Formation energy and net spin moment per atom for a set of crystals that contain iridium

For 8 crystals that contain iridium, we calculated the formation energy and net spin moment per atom with PBEsol, using VASP. The results are collected in the table below. Unlike the other columns, the mean atomic mass is simply worked out from the formula.

| crystal | formation energy (eV/atom) | net moment per atom (μB) | mean atomic mass (u) |
|---|---|---|---|
| Fe6Ni3IrRu2 (Cmmm) | 0.13 | 1.325 | 75.5 |
| Fe2Ni4Ir3 (Imm2) | 0.00 | 0.661 | 102.6 |
| Co3CuAg2Ir6 (Pm) | 0.20 | 0.405 | 134.1 |
| DyLuIr6B4 (P6/mmm) | -0.69 | 0.396 | 127.8 |
| Mg2CoIr5B2 (P4/mbm) | -0.36 | 0.246 | 109.0 |
| CoCuIr4O8 (F-43m) | -0.49 | 0.230 | 72.8 |
| MnCrIr6Si8 (R3) | -0.55 | 0.175 | 92.8 |
| NbIr2MoSi2 (Pmn2_1) | -0.74 | 0.086 | 104.9 |

As a rule, the net spin moment per atom tends to be larger where the formation energy is higher. Against the tendency, the net spin moment per atom of CoCuIr4O8 is smaller than that of DyLuIr6B4 (0.230 μB against 0.396 μB), even though CoCuIr4O8 has the higher formation energy (-0.49 eV/atom against -0.69 eV/atom). The largest net spin moment per atom belongs to Fe6Ni3IrRu2, at 1.325 μB. The smallest belongs to NbIr2MoSi2, at 0.086 μB.